### Comparing surface energy and mean nearest-neighbour distance across films that contain indium

For 10 films that contain indium, we worked out the surface energy and mean nearest-neighbour distance. The method was SevenNet-l3i5, and the program was SevenNet 0.13.0. The table shows the values.

| crystal | crystal structure | film | surface energy (J/m²) | mean nearest-neighbour distance (Å) |
|---|---|---|---|---|
| GaInSb2(11-20) | R3m | 6.7 Å | 0.311 | 2.7017 |
| AlIn2As3(11-20) | P3m1 | 8.5 Å | 0.455 | 2.5687 |
| GaInSbP(11-20) | P3m1 | 6.4 Å | 0.262 | 2.5174 |
| Ga5InAs6(10-10) | P31m | 18.2 Å | 0.466 | 2.4833 |
| Ga4InAs5(100) | Imm2 | 4.1 Å | 0.432 | 2.4437 |
| AlGa2In3P6(100) | C2 | 18.0 Å | 0.624 | 2.4283 |
| Sc3AlInN5(110) | I4mm | 8.9 Å | 0.766 | 2.1261 |
| LiInO2(110) | I4_1/amd | 7.7 Å | 1.350 | 2.0590 |
| GaInO3(0001) | R-3 | 14.3 Å | 0.980 | 2.0092 |
| Hf2In2O7(010) | C2/m | 9.0 Å | 0.819 | 1.9991 |

In most cases, a larger mean nearest-neighbour distance goes with a lower surface energy. There may be exceptions. An exception is LiInO2(110). Its mean nearest-neighbour distance is larger than that of Hf2In2O7(010), at 2.0590 Å against 1.9991 Å. Its surface energy is higher, though, at 1.350 J/m² against 0.819 J/m².